Computed elastic constant C11, elastic constant C44, Young's modulus and bulk modulus, crystals that contain magnesium

This table holds the elastic constant C11, elastic constant C44, Young's modulus and bulk modulus of 11 crystals that contain magnesium, calculated with MACE-MPA-0 in MACE 0.3.16.

```
crystal               C11 (GPa)  C44 (GPa)  Young's modulus (GPa)  bulk modulus (GPa)
MgZnSn2Sb4 (I-4)          51.16         17                  34.03                42.5
Mg2HgSeS2 (P3m1)          75.10         12                  39.50                49.4
Mg3Cd5SeS7 (P3m1)         72.05         13                  41.27                50.4
Mg2Ge (antifluorite)      99.36         32                  82.53                51.4
Li4MgRh2Pb (R3m)          98.10         16                  54.23                54.4
Lu2MgGa (Heusler)         78.00         43                  75.09                56.0
Mg2Co (P6_222)           106.23         17                  64.58                64.6
MgTl2N2 (R-3m)           134.72         18                  84.24                83.3
Mg2Co2N (P4/mmm)         161.88         52                 117.57               107.8
MgGa4CdO8 (R3m)          252.01         49                 149.87               155.5
SrMgPt6O8 (Pm-3)         257.25         54                 152.96               177.2
```

- As a rule in this table, a higher Young's modulus goes together with a higher elastic constant C11.
- Mg3Cd5SeS7 and Mg2HgSeS2 go against this. Mg3Cd5SeS7 has the higher Young's modulus of the two, 41.27 GPa compared with 39.50 GPa, but its elastic constant C11, 72.05 GPa, is lower than the 75.10 GPa of Mg2HgSeS2.
- I get the highest Young's modulus for SrMgPt6O8, at 152.96 GPa, and the lowest Young's modulus for MgZnSn2Sb4, at 34.03 GPa.